Calculated minimum optical phonon frequency and formation energy for crystals that contain nickel

We calculated the minimum optical phonon frequency and formation energy of 9 crystals that contain nickel with PET-OMat-S, using UPET 0.3.1, and the results are collected in the table.

```
crystal     structure  min. optical phonon at Γ (cm⁻¹)  formation energy (eV/atom)
CoNiPdPt         Pmmm                           114.17                       -0.02
TiAl8Ni3         C222                           -43.86                       -0.26
Mn2NiAuSb2      P-62m                           -42.76                        0.12
Fe3NiB4            Pm                           193.35                       -0.33
CoNiCu2          Cmmm                           110.86                        0.13
CoNiIrSi6        Imm2                           104.51                       -0.44
Mn2CoNi          Pmmm                           176.24                        0.00
NiAs        NiAs type                           123.56                       -0.28
Fe5Co4Ni         Cmmm                            36.75                       -0.03
```

Between the formation energy and the minimum optical phonon frequency there is no clear relation in this table.

The negative entries here are not frequencies below zero in any physical sense. They mark imaginary frequencies, which show that this form of the structure is unstable.